For 6 crystals of space group F-43m, we calculated the maximum zone-centre phonon frequency without LO shift and minimum optical phonon frequency with PBE, running the unnamed code. Here is what came out.

```
crystal,"max. phonon at Γ, no LO shift (cm⁻¹)",min. optical phonon at Γ (cm⁻¹)
AgAu2Pd,155,96.06
NbTeS,377,63.39
NiAgAu2,160,104.03
CuSO4,1021,-134.10
BaLiBiTeO6,693,-230.78
NiCu2Sn,195,135.33
```

None of the other crystals reaches the maximum zone-centre phonon frequency without LO shift of CuSO4, which is 1021 cm⁻¹, and none goes below that of AgAu2Pd, which is 155 cm⁻¹. On the whole, the minimum optical phonon frequency goes down as the maximum zone-centre phonon frequency without LO shift goes up, although some crystals may not fit the trend. NiCu2Sn and AgAu2Pd go against this. The maximum zone-centre phonon frequency without LO shift of NiCu2Sn is higher (195 cm⁻¹ versus 155 cm⁻¹), but its minimum optical phonon frequency, 135.33 cm⁻¹, is higher than the 96.06 cm⁻¹ of AgAu2Pd.

The phonon frequencies below follow the usual convention, with imaginary frequencies listed as negative numbers. A structure with any of these is not stable in this form.